**Bulk modulus, minimum optical phonon frequency and shear modulus of crystals of three elements**

This table contains 12 crystals of three elements. Their bulk modulus, minimum optical phonon frequency and shear modulus were computed with PET-OMat-S in UPET 0.3.1.

```
crystal    structure  bulk modulus (GPa)  min. optical phonon at Γ (cm⁻¹)  shear modulus (GPa)
RbNbN2          R-3m                 118                             -260                   77
GaAuTe2         R-3m                  56                               42                   25
Zr3HfO8         Immm                 199                               48                   88
Mg6AgAu       P4/mmm                  49                               55                   21
Mn3Ru3Ge2       Amm2                 149                               57                   57
Al2GaSb3        Imm2                  48                               62                   29
Ni3Ag2Ru5       Cmmm                 203                               63                   78
NiCu5Sn2        Pmm2                 115                               77                   40
NiIrSi2       Pmc2_1                 186                              109                   82
Co2NiCu       I4/mmm                 183                              180                   72
FeNiP4          P2/m                 152                              191                   99
TaVN2           Pmm2                 332                              240                  223
```

The highest bulk modulus in the table is found for TaVN2 (332 GPa), the lowest for Al2GaSb3 (48 GPa). Crystals with a higher bulk modulus tend to have a higher shear modulus as well. The tendency is not followed by Ni3Ag2Ru5 and FeNiP4. Although the bulk modulus of Ni3Ag2Ru5 is higher (203 GPa against 152 GPa), its shear modulus is lower than that of FeNiP4 (78 GPa against 99 GPa). Imaginary phonon frequencies are listed in the table as negative values. Their presence shows that the structure is not stable in the given form.